# Distance to the site's neighbours and change in volume per atom of point defects in crystals that contain carbon

Here are 13 point defects in crystals that contain carbon with their distance to the site's neighbours and change in volume per atom. Every value comes from a CHGNet 0.3.0 calculation in the chgnet package.

| crystal | crystal structure | defect | mean distance to neighbours (Å) | change in volume (%) |
|---|---|---|---|---|
| Si3C | C2/m | 25% B | 1.59 | 2.3 |
| SiSn3C4 | Amm2 | 16.7% B | 1.74 | -1.3 |
| Ti2Ta2NbC5 | R3m | 20% P | 2.68 | 8.9 |
| SnC | wurtzite | Al-doped, −0.75% biaxial strain in the (0001) plane, cell of 36 atoms | 2.04 | -1.1 |
| Ta3CN2 | Amm2 | 16.7% Bi | 2.46 | 5.6 |
| Zr2AlC | P6_3/mmc | 25% B | 2.38 | 1.1 |
| Hf3CN2 | P6_322 | 8.33% Se | 2.51 | 3.3 |
| Nb2InC | P6_3/mmc | Ti-doped, cell of 32 atoms | 2.11 | -0.2 |
| Ti4C3 | C2/m | 6.25% Pb, +3% biaxial strain in the (10-10) plane | 2.27 | 2.7 |
| SiC | zinc blende | 6.25% N | 1.92 | -0.2 |
| ZnCO3 | R-3c | Au-doped, cell of 30 atoms | 2.37 | 5.2 |
| WC | WC type | 12.5% Mo | 2.22 | -0.4 |
| Si6Ge5C | Cm | 6.67% P | 2.31 | -0.9 |

The distance to the site's neighbours spans from Si3C with 25% B, at 1.59 Å, to Ti2Ta2NbC5 with 20% P, at 2.68 Å. Crystals with a larger change in volume per atom tend to have a larger distance to the site's neighbours as well, though not in every case. The trend fails for Si3C with 25% B and Si6Ge5C with 6.67% P. Si3C with 25% B leads in change in volume per atom, 2.3 % to -0.9 %, and yet its distance to the site's neighbours of 1.59 Å is smaller than the 2.31 Å of Si6Ge5C with 6.67% P. For the 4 crystals that contain silicon, the mean distance to the site's neighbours comes to 1.89 Å. The others average 2.34 Å.